**Table of Fermi velocity, degree of spin polarisation near the Fermi level and maximum atomic spin moment for crystals that contain tellurium**

The table below gives calculated Fermi velocity, degree of spin polarisation near the Fermi level and maximum atomic spin moment for 6 crystals that contain tellurium, obtained with LDA as implemented in GPAW 26.7.0. Geometry relaxation was done separately with PBEsol, and the resulting structures were used as they stood.

| crystal | structure | mean Fermi velocity (×10⁵ m/s) | degree of spin polarisation (%) | max. spin moment of an atom (μB) |
|---|---|---|---|---|
| MnZnTe2 | P-6m2 | 2.377 | 16.12 | 3.950 |
| MnHgTeSe | P3m1 | 2.062 | 49.62 | 4.019 |
| CrAgTeSe | R3m | 3.550 | 98.57 | 2.835 |
| KVTeO | Pmm2 | 3.538 | 58.22 | 1.928 |
| CrCuTe2 | P-4m2 | 3.824 | 99.73 | 2.884 |
| CrTe | NiAs type | 3.401 | 35.56 | 2.919 |

At 4.019 μB, the maximum atomic spin moment of MnHgTeSe is the largest in the table, whereas that of KVTeO, at 1.928 μB, is the smallest. Sorting the table by Fermi velocity shows that the maximum atomic spin moment is mostly smaller where the Fermi velocity is higher, though not in every case. CrCuTe2 and KVTeO go against this tendency. The Fermi velocity of CrCuTe2 is higher (3.824 ×10⁵ m/s compared with 3.538 ×10⁵ m/s), but its maximum atomic spin moment, at 2.884 μB, is larger than the 1.928 μB of KVTeO. CrAgTeSe (3.550 ×10⁵ m/s) and KVTeO (3.538 ×10⁵ m/s) are almost matched in Fermi velocity, yet their maximum atomic spin moment differs noticeably, at 2.835 μB and 1.928 μB respectively.